Each of the 11 films with (11-20) faces below appears with its electron affinity and ionisation energy. The values come from calculations with RPBE in VASP. A prior relaxation with PBEsol supplies the crystal structures for these calculations.

| crystal | crystal structure | film | electron affinity (eV) | ionisation energy (eV) |
|---|---|---|---|---|
| AlBSbAs(11-20) | R3m | 5.8 Å | 4.01 | 4.124 |
| AlGaBi2(11-20) | P3m1 | 4.5 Å | 3.44 | 4.598 |
| GeS(11-20) | R3m | 3.8 Å | 3.74 | 4.848 |
| AlGaAsN(11-20) | P3m1 | 7.1 Å | 4.27 | 4.886 |
| Si3Ge(11-20) | R3m | 3.9 Å, H-capped | 2.82 | 5.008 |
| InN(11-20) | wurtzite | 5.3 Å | 4.57 | 5.032 |
| GaBP2(11-20) | P3m1 | 5.2 Å | 5.15 | 5.211 |
| CuAgBr2(11-20) | R3m | 8.1 Å | 4.04 | 5.274 |
| GaBAs2(11-20) | R3m | 3.7 Å | 3.96 | 5.372 |
| ZnHgSeS(11-20) | P3m1 | 10.1 Å | 4.22 | 5.401 |
| ScAlO3(11-20) | R3c | 7.6 Å | 2.57 | 6.392 |

The ionisation energy ranges from 4.124 eV for AlBSbAs(11-20) to 6.392 eV for ScAlO3(11-20). Across the table, the ionisation energy and the electron affinity appear unrelated. Si3Ge(11-20) and InN(11-20) have nearly the same ionisation energy, 5.008 eV and 5.032 eV, but their electron affinity differs clearly: 2.82 eV against 4.57 eV.